The table below lists the minimum direct gaps of 12 crystals that contain antimony, which we calculate with PBE+D4 in CP2K 2026.2. A relaxation with PBEsol provides the crystal structures for these calculations. The mean atomic mass is not a calculated result. It follows from the formula.

```
crystal           structure  mean atomic mass (u)  minimum direct gap (eV)
CaSb2O6               P-31m                    42                     2.90
Cs2LiSbI6             Fm-3m                   116                     2.04
AlSb            zinc blende                    74                     1.53
Sr4Sb2O              I4/mmm                    87                     1.02
BiSbS3                   Cc                    85                     1.00
BiSbSe3                  Cc                   114                     0.66
Al5Ga2InSb2As6           Pm                    68                     0.61
Ba2ZnSb2               Ibam                   117                     0.43
Al5Sb4As                R3m                    70                     0.43
Al4Ga4SbAs7              Pm                    65                     0.42
Al2Ga3Sb5               R3m                    87                     0.42
AlGa3Sb4                 Cm                    90                     0.29
```

- For minimum direct gap, the values run between 0.29 eV for AlGa3Sb4 and 2.90 eV for CaSb2O6.
- In this table, minimum direct gap and mean atomic mass show no clear relation.
- On average, the minimum direct gap comes to 0.43 eV for the 4 crystals that contain gallium and to 1.25 eV for the rest.